Results for point defects in crystals that contain copper: distance to the site's neighbours and change in volume per atom

For 13 point defects in crystals that contain copper, distance to the site's neighbours and change in volume per atom were calculated with PBE using VASP. The results are given below.

```
crystal   crystal structure                                           defect  mean distance to neighbours (Å)  change in volume (%)
Zn2NiCu                Pmmm  25% Co, −2.4% biaxial strain in the (010) plane                           2.5907                 -1.11
Al2Cu             CdI2 type                        B-doped, cell of 27 atoms                           2.7644                 -1.85
SrCu2Sb2             P4/nmm                                           25% Au                           2.8703                  4.03
Al4CuPt3                 R3                                         6.25% Cd                           2.7571                  1.39
Cu3Sn2Bi              P-3m1                       Pb-doped, cell of 36 atoms                           2.8157                 -0.08
Al3Cu2                 R-3m                                           25% Au                           2.8309                  5.24
TaCuS2               P6_3mc                        V-doped, cell of 32 atoms                           2.4390                 -0.87
SrCu2O3                Pmmn                                          8.33% N                           1.8415                  2.64
CuAgS                  Pnma                       Mg-doped, cell of 24 atoms                           2.4361                  4.42
ScCuSO                 Pmm2                                           25% Zn                           2.1735                  0.92
Be3CuO4                Amm2                       Cl-doped, cell of 32 atoms                           2.1704                  5.19
Cu2O                  Pn-3m                                          12.5% F                           2.0438                  3.19
AlCu                WC type                       Ge-doped, cell of 36 atoms                           2.7278                  0.62
```

The change in volume per atom ranges from -1.85 % for B-doped Al2Cu to 5.24 % for Al3Cu2 with 25% Au. Change in volume per atom and distance to the site's neighbours show no consistent connection in these data. Al3Cu2 with 25% Au and Cl-doped Be3CuO4 have nearly the same change in volume per atom (5.24 % and 5.19 %) but clearly different distances to the site's neighbours (2.8309 Å and 2.1704 Å).